Results for crystals of space group I-4: maximum atomic spin moment and mean nearest-neighbour distance

The following table holds 10 crystals of space group I-4 together with their maximum atomic spin moment and mean nearest-neighbour distance, all calculated by me with PBE in VASP 6.6.1.

```
crystal     max. spin moment of an atom (μB)  mean nearest-neighbour distance (Å)
CuSO4                                  0.625                                1.572
TaOsAs2O8                              0.424                                1.959
BaCoSnTe4                              2.062                                2.780
ZrHfTiNbO8                             0.396                                1.956
MnGaCu2Se4                             3.930                                2.435
BaCoSnSe4                              2.203                                2.592
BaFeSnTe4                              3.206                                2.784
BaCoSnS4                               2.232                                2.460
BaRuSnPbO6                             1.383                                2.165
VCrS4                                  2.218                                2.196
```

Crystals with a larger mean nearest-neighbour distance mostly have a larger maximum atomic spin moment as well. Not every pair follows this. For BaCoSnTe4 the mean nearest-neighbour distance is 2.780 Å and for MnGaCu2Se4 it is 2.435 Å, so BaCoSnTe4 has the larger mean nearest-neighbour distance, yet the maximum atomic spin moment of BaCoSnTe4, 2.062 μB, is smaller than that of MnGaCu2Se4, 3.930 μB. The 4 crystals that contain oxygen have a mean maximum atomic spin moment of 0.707 μB. For the others the mean is 2.642 μB.